**Computed values of change in volume per atom and distance to the site's neighbours for point defects in crystals that contain barium**

The following table holds calculated change in volume per atom and distance to the site's neighbours for 13 point defects in crystals that contain barium. The calculations used MACE-MPA-0 and were run in MACE 0.3.16.

```
crystal,crystal structure,defect,change in volume (%),mean distance to neighbours (Å)
Ba2TiNbO6,P4/mmm,8.33% Cl,5.2,2.4423
BaTaO3,cubic perovskite,12.5% Nb,0.2,2.1041
Ba2TiSnO6,Amm2,"As-doped, cell of 30 atoms",6.5,2.4426
BaI2,P-62m,"S-doped, cell of 27 atoms",-0.9,3.0801
BaCaW2O8,I-4,"Cl-doped, cell of 24 atoms",4.6,2.4726
BaAlSi,P-6m2,12.5% Ga,1.0,2.5031
BaPtSb,P-6m2,"Cu-doped, cell of 24 atoms",-0.4,2.6239
BaTiO3,R3m,"Sn-doped, −3% biaxial strain in the (0001) plane, cell of 35 atoms",0.4,2.0499
Ba2PbO4,I4/mmm,25% F,9.9,2.4907
Ba2ZnWO6,Fm-3m,"Mo-doped, cell of 40 atoms",-0.3,1.9567
Ba4Zr3O10,I4/mmm,"P-doped, cell of 34 atoms",3.0,2.5961
BaLaGaO4,P2_12_12_1,"Ge-doped, cell of 28 atoms",0.0,1.7856
BaAgAs,P6_3/mmc,"Se-doped, cell of 24 atoms",0.7,2.8276
```

With 9.9 %, Ba2PbO4 with 25% F has the largest change in volume per atom of all, while the change in volume per atom of S-doped BaI2, -0.9 %, is the smallest in the table. In this table, the change in volume per atom and the distance to the site's neighbours are not related in any clear way. The mean change in volume per atom is 3.3 % for the 9 crystals that contain oxygen and 0.1 % for the others.